# Table of work function and mean nearest-neighbour distance for films with (110) faces

For each of 13 films with (110) faces, the table gives the work function and mean nearest-neighbour distance as calculated with LDA in GPAW.

| crystal | crystal structure | film | work function (eV) | mean nearest-neighbour distance (Å) |
|---|---|---|---|---|
| Li2AgSn(110) | Heusler | 8.9 Å | 3.7 | 2.7906 |
| Al2Ru(110) | antifluorite | 4.1 Å | 4.5 | 2.3720 |
| TiWSi4(110) | F222 | 6.0 Å | 4.5 | 2.4306 |
| NbP(110) | I4_1md | 3.5 Å | 4.5 | 2.4251 |
| W3Si4Ge2(110) | C2/m | 7.6 Å | 4.5 | 2.5167 |
| WSi2(110) | I4/mmm | 11.3 Å | 4.6 | 2.5203 |
| Ag(110) | fcc | 8.5 Å | 4.6 | 2.7645 |
| PbSe(110) | rock salt | 10.7 Å | 4.6 | 2.9130 |
| TiMo(110) | – | 9 Å, Ti at the surface | 4.8 | 2.5930 |
| CoNiSiGe(110) | P4mm | 4.4 Å | 5.1 | 2.2851 |
| TiNbGa2(110) | Pmmm | 4.5 Å | 5.1 | 2.7664 |
| Ga2CoRu(110) | P4/mmm | 6.2 Å | 5.1 | 2.4509 |
| AlAu2(110) | I4/mmm | 4.7 Å | 5.1 | 2.7129 |

The mean nearest-neighbour distance does not follow the work function in any consistent way here. No crystal in the table exceeds PbSe(110) in mean nearest-neighbour distance (2.9130 Å), and none falls below CoNiSiGe(110) (2.2851 Å).